**How crystals that contain indium compare in Poisson's ratio, band gap, Debye temperature and shear modulus**

The table below lists the Poisson's ratio, band gap, Debye temperature and shear modulus of 8 crystals that contain indium, all calculated with PBE in the unnamed plane-wave code.

```
crystal               Poisson's ratio  band gap (eV)  elastic Debye temperature (K)  shear modulus (GPa)
In2PO5 (P-1)                     0.27            2.0                          398.7                 43.4
AlInP2 (Cm)                      0.27            1.6                          377.6                 38.4
GaIn3Sb2As2 (Fmm2)               0.27            0.0                          221.5                 23.8
V2In4O7 (P-3m1)                  0.37            0.8                          176.5                  9.0
AlIn2N3 (P3m1)                   0.30            0.2                          452.6                 63.2
Cr3InN4 (Pm-3m)                  0.25            0.0                          652.4                121.5
GaInAsP (I2_12_12_1)             0.25            0.3                          306.9                 35.6
Ga3In2Sb5 (C2)                   0.25            0.0                          220.7                 24.3
```

In most rows, Debye temperature and shear modulus move together: a higher Debye temperature usually comes with a higher shear modulus. GaIn3Sb2As2 and Ga3In2Sb5 do not fit the pattern. The Debye temperature of GaIn3Sb2As2, 221.5 K, is higher than that of Ga3In2Sb5, 220.7 K, but its shear modulus is lower: 23.8 GPa versus 24.3 GPa. Of all the crystals listed, Cr3InN4 has the highest shear modulus (121.5 GPa) and V2In4O7 the lowest shear modulus (9.0 GPa).